Calculations with PET-OMat-S in UPET gave the formation energy, minimum optical phonon frequency, lattice parameter a and maximum zone-centre phonon frequency without LO shift for 7 crystals with the fluorite structure that contain hydrogen, which are tabulated below.

| crystal | formation energy (eV/atom) | min. optical phonon at Γ (cm⁻¹) | a (Å) | max. phonon at Γ, no LO shift (cm⁻¹) |
|---|---|---|---|---|
| TiH2 | -0.5070 | 1082.0 | 4.43 | 1271.9 |
| HfH2 | -0.4963 | 1001.8 | 4.72 | 1213.1 |
| ZrH2 | -0.5913 | 1035.0 | 4.81 | 1211.4 |
| LuH2 | -0.6975 | 979.9 | 5.01 | 1187.6 |
| LaH2 | -0.6581 | 796.1 | 5.65 | 953.0 |
| SrH2 | -0.5471 | 608.7 | 5.87 | 849.6 |
| BaH2 | -0.4888 | 511.4 | 6.35 | 736.2 |

The order of the crystals by lattice parameter a was the exact reverse of their order by maximum zone-centre phonon frequency without LO shift. The calculations placed BaH2 at the top of the range in lattice parameter a, with 6.35 Å, and TiH2 at the bottom, with 4.43 Å.